# Crystals of space group Pmc2_1 and their calculated band gap, density and mean nearest-neighbour distance

We consider 16 crystals of space group Pmc2_1. Their band gap, density and mean nearest-neighbour distance, given in the table, are results of rev-vdW-DF2 calculations carried out in VASP. The column of mean atomic masses is derived from the formulas and not from the calculations.

| crystal | mean atomic mass (u) | band gap (eV) | density (g/cm³) | mean nearest-neighbour distance (Å) |
|---|---|---|---|---|
| NiIrSi2 | 76.77 | 0.0 | 9.6 | 2.339 |
| Pb2TeSe | 155.24 | 0.4 | 8.0 | 3.055 |
| BaPbO2 | 94.13 | 1.6 | 7.9 | 2.438 |
| Mo2Te3S | 101.13 | 0.6 | 7.1 | 2.571 |
| HfWO5 | 63.19 | 0.9 | 6.5 | 1.859 |
| GePbS2 | 85.99 | 1.1 | 6.1 | 2.510 |
| Bi2SeSCl2 | 99.98 | 1.7 | 6.1 | 2.787 |
| Sn2SeS | 87.11 | 0.6 | 5.6 | 2.695 |
| SbAs3Se6 | 82.04 | 0.4 | 5.4 | 2.542 |
| GeSnO2 | 55.83 | 0.7 | 5.3 | 1.988 |
| Ge2TeS | 76.23 | 0.7 | 5.1 | 2.528 |
| ZrWO5 | 50.72 | 1.0 | 5.1 | 1.867 |
| TiWO5 | 44.53 | 1.2 | 4.9 | 1.804 |
| WO2F2 | 50.77 | 2.1 | 4.3 | 1.820 |
| SrGeS2 | 56.09 | 0.9 | 4.0 | 2.527 |
| NaBS2 | 24.48 | 0.4 | 1.9 | 2.042 |

In most cases, the crystals whose mean atomic mass is higher are also those whose density is higher. Consider, as a counterexample, Bi2SeSCl2 and NiIrSi2. The mean atomic mass is 99.98 u for Bi2SeSCl2 and 76.77 u for NiIrSi2, whereas the density is 6.1 g/cm³ and 9.6 g/cm³, so the density of Bi2SeSCl2 is lower despite its higher mean atomic mass. Bi2SeSCl2 is the less dense of the two, although its atoms are heavier. The reason is that they take up more room: the volume per atom is 27.2 Å³ for Bi2SeSCl2 against 13.3 Å³ for NiIrSi2. Since density is the mean atomic mass divided by the volume per atom, this accounts fully for the difference. The mean density is 7.3 g/cm³ among the 3 crystals that contain lead and 5.5 g/cm³ among the rest. The highest density in the table belongs to NiIrSi2 (9.6 g/cm³), the lowest to NaBS2 (1.9 g/cm³). The density increases steadily along TiWO5 4.9 g/cm³, ZrWO5 5.1 g/cm³, HfWO5 6.5 g/cm³, where one element is replaced by the next one down its group.